For 8 crystals of space group R3m that contain nitrogen, the transverse speed of sound and basal-plane thermal expansion coefficient at 300 K given below were obtained from PET-OMAD-S calculations performed in UPET 0.3.1.

| crystal | transverse speed of sound (km/s) | basal-plane thermal expansion coefficient at 300 K (×10⁻⁶/K) |
|---|---|---|
| AlBSbN | 3.75 | 2.47 |
| AlN | 5.97 | 3.00 |
| AlBPN | 5.80 | 4.28 |
| GaInN2 | 3.21 | 4.99 |
| InBAsN | 3.18 | 5.49 |
| MgGeN2 | 3.88 | 6.67 |
| InBSbN | 2.60 | 7.83 |
| CdGeN2 | 2.75 | 10.39 |

For the majority of entries, a higher transverse speed of sound is accompanied by a smaller basal-plane thermal expansion coefficient at 300 K. AlBPN and AlBSbN run counter to this trend. The transverse speed of sound is 5.80 km/s for AlBPN and 3.75 km/s for AlBSbN, whereas the basal-plane thermal expansion coefficient at 300 K is 4.28 ×10⁻⁶/K and 2.47 ×10⁻⁶/K, so that the basal-plane thermal expansion coefficient at 300 K of AlBPN is larger despite its higher transverse speed of sound. Another exception is found in MgGeN2 relative to GaInN2: the transverse speed of sound is higher for MgGeN2 (3.88 km/s versus 3.21 km/s), whereas the basal-plane thermal expansion coefficient at 300 K is larger for MgGeN2 (6.67 ×10⁻⁶/K versus 4.99 ×10⁻⁶/K). With 5.97 km/s, AlN shows the highest transverse speed of sound of the crystals listed, whereas InBSbN shows the lowest transverse speed of sound, 2.60 km/s.